The following table gives the density, mean nearest-neighbour distance and formation energy of 16 crystals that contain zinc, as calculated with PBEsol in VASP. The mean atomic mass given in the table was not a result of the calculations but followed directly from the chemical formula.

| crystal | structure | mean atomic mass (u) | density (g/cm³) | mean nearest-neighbour distance (Å) | formation energy (eV/atom) |
|---|---|---|---|---|---|
| ZnCdPb10Te12 | C2/m | 158 | 8.2 | 3.071 | -0.3188 |
| ZnPbTe2 | R3m | 132 | 6.2 | 2.747 | -0.2148 |
| ZnHg3TeSe2S | Pm | 123 | 7.4 | 2.548 | -0.2438 |
| Zn2In3CdPt2 | I4mm | 122 | 11.3 | 2.783 | -0.1834 |
| Zn2GaCuTe4 | I-42m | 97 | 5.9 | 2.580 | -0.3157 |
| Zn5PbTe3Se3 | P3m1 | 96 | 5.9 | 2.554 | -0.4285 |
| Zn5CdTe5S | P3m1 | 92 | 5.6 | 2.570 | -0.4044 |
| Zn2TeSe | P-6m2 | 84 | 6.8 | 2.712 | -0.2438 |
| ZnCuAgSnSe4 | C2 | 84 | 5.8 | 2.455 | -0.3377 |
| Na2Zn3Te4 | P-43m | 84 | 4.7 | 2.768 | -0.3998 |
| LaZn2Ni | Cmmm | 82 | 7.3 | 2.606 | -0.3464 |
| MgZn2TeSe2 | Cmc2_1 | 73 | 4.8 | 2.498 | -0.7420 |
| Zn3InSe3S | P4/mmm | 72 | 6.3 | 2.650 | -0.4364 |
| ZnCd2O3 | C2/m | 56 | 7.8 | 2.169 | -1.1405 |
| ZnGa2In2CuO8 | Pm | 45 | 6.4 | 1.977 | -1.5627 |
| ZnGeO3 | Amm2 | 37 | 4.3 | 1.804 | -1.5971 |

- Crystals with a larger mean nearest-neighbour distance generally also had a higher formation energy.
- A comparison of Na2Zn3Te4 and ZnHg3TeSe2S gave a contrary result: Na2Zn3Te4 had a larger mean nearest-neighbour distance (2.768 Å, against 2.548 Å for ZnHg3TeSe2S), but its formation energy was lower (-0.3998 eV/atom, against -0.2438 eV/atom).
- Among these crystals, ZnGeO3 had the smallest mean nearest-neighbour distance (1.804 Å) and ZnCdPb10Te12 the largest (3.071 Å).

The calculations themselves did not show that all the crystals were attainable, and some were known only as theoretical structures.